# Surface energy, mean nearest-neighbour distance, density of states near the Fermi level and work function of films with (010) faces

Using PBEsol in Quantum ESPRESSO, we obtained the surface energy, mean nearest-neighbour distance, density of states near the Fermi level and work function of 12 films with (010) faces. The table shows them.

```
crystal,crystal structure,film,surface energy (J/m²),mean nearest-neighbour distance (Å),DOS within 0.2 eV of the Fermi level (states/eV per atom),work function (eV)
TiNbSi4(010),Amm2,3.5 Å,2.28,2.46,1.0,4.7
TaW(010),Cmm2,6.9 Å,3.13,2.73,0.9,4.9
TiMoSi2(010),P2_1/m,6.0 Å,2.19,2.43,0.8,4.4
Al4Cu5Ir(010),C2/m,4.0 Å,1.58,2.43,0.6,4.5
Ti2NbW3C6(010),C2/m,4.6 Å,3.33,2.09,0.5,4.3
Ta3CN2(010),Amm2,9.0 Å,3.81,2.04,0.5,4.7
ZrTiSi2(010),Pmn2_1,20.1 Å,2.69,2.51,0.5,2.7
ZrHf2Ti2N5(010),Imm2,8.8 Å,1.59,2.12,0.5,2.4
PtIrSi2(010),P2_1/m,7.1 Å,2.18,2.34,0.5,4.9
SrFeCuO3(010),Amm2,5.9 Å,0.83,1.95,0.4,3.8
CrPbO4(010),Cmmm,6.7 Å,0.48,1.95,0.4,5.9
Cu3Pt(010),C2/m,5.4 Å,2.06,2.48,0.4,4.6
```

In this table, work function and density of states near the Fermi level show no clear relation. For the 5 crystals that contain titanium, the work function averages 3.7 eV. The remaining crystals average 4.8 eV.